# Memo on basal-plane lattice thermal conductivity at 300 K, formation energy and minimum optical phonon frequency of crystals that contain zinc

I ran r2SCAN calculations in the unnamed code for 7 crystals that contain zinc and collected their basal-plane lattice thermal conductivity at 300 K, formation energy and minimum optical phonon frequency in the table below.

```
crystal,structure,basal-plane lattice thermal conductivity at 300 K (W/(m K)),formation energy (eV/atom),min. optical phonon at Γ (cm⁻¹)
Zn2CdHgTe4,R3m,2.1,-0.45,20.9
Zn2Cd2Te3Se,P3m1,2.4,-0.57,24.2
ZnCd5Te4Se2,P3m1,4.2,-0.61,19.8
Cu2ZnSnS4,I-42m,10.0,-0.59,75.2
Mg2Zn2CdS5,I-4m2,12.0,-1.22,52.9
MgZn3SeS3,P3m1,15.0,-1.11,52.7
InGaZnO4,R3m,25.0,-1.88,90.0
```

I find the highest basal-plane lattice thermal conductivity at 300 K for InGaZnO4, 25.0 W/(m K), and the lowest basal-plane lattice thermal conductivity at 300 K for Zn2CdHgTe4, 2.1 W/(m K). I see a tendency for the basal-plane lattice thermal conductivity at 300 K to run against the formation energy: where the formation energy is higher, the basal-plane lattice thermal conductivity at 300 K is mostly lower. Not every crystal fits. Compared with ZnCd5Te4Se2, Cu2ZnSnS4 has a higher formation energy (−0.59 eV/atom versus −0.61 eV/atom) but a higher basal-plane lattice thermal conductivity at 300 K (10.0 W/(m K) versus 4.2 W/(m K)). I split the table into the 3 crystals that contain tellurium and the remainder. The mean basal-plane lattice thermal conductivity at 300 K is 2.9 W/(m K) in the first group and 15.5 W/(m K) in the second.